What follows are calculated outward shift of the neighbours, maximum gap near the Fermi level and maximum shift of a host atom for 10 lutetium vacancies. I did the calculations in VASP 6.6.1 at the PBEsol level.

| crystal | crystal structure | defect | mean outward shift of neighbours (Å) | max. gap near the Fermi level (eV) | max. shift of a host atom (Å) |
|---|---|---|---|---|---|
| LuTaO4 | P2/c | Lu vacancy, cell of 23 atoms | 0.3 | 3.3 | 0.802 |
| LuNbO4 | P2/c | Lu vacancy, cell of 23 atoms | 0.2 | 2.8 | 0.345 |
| Lu2TaNbO8 | P2 | Lu vacancy (site 1 of 2), cell of 23 atoms | 0.2 | 3.1 | 0.338 |
| Lu2CdSe4 | spinel | Lu vacancy, cell of 27 atoms | 0.0 | 0.7 | 0.272 |
| LuAl3O6 | R3 | Lu vacancy, cell of 39 atoms | 0.1 | 4.9 | 0.207 |
| SrLuCuS3 | Cmcm | Lu vacancy, cell of 35 atoms | 0.1 | 1.4 | 0.206 |
| Lu2MnS4 | spinel | Lu vacancy, cell of 27 atoms | 0.1 | 0.6 | 0.160 |
| LuPO4 | I4_1/amd | Lu vacancy, cell of 35 atoms | 0.1 | 5.8 | 0.092 |
| LuScNi2Sb2 | R3m | Lu vacancy, cell of 23 atoms | 0.0 | 0.3 | 0.070 |
| LuNiSb | half-Heusler | Lu vacancy, cell of 23 atoms | 0.0 | 0.2 | 0.060 |

Where the outward shift of the neighbours is larger, the maximum shift of a host atom is mostly larger as well. An exception I noticed is the Lu vacancy in LuPO4: its outward shift of the neighbours of 0.1 Å is above the 0.0 Å of the Lu vacancy in Lu2CdSe4, but its maximum shift of a host atom, 0.092 Å, is smaller than the 0.272 Å I get for the Lu vacancy in Lu2CdSe4. The maximum shift of a host atom ranges from 0.060 Å for the Lu vacancy in LuNiSb up to 0.802 Å for the Lu vacancy in LuTaO4. Split by whether they contain oxygen, the crystals give mean maximum shifts of a host atom of 0.357 Å (those 5) and 0.154 Å (the rest).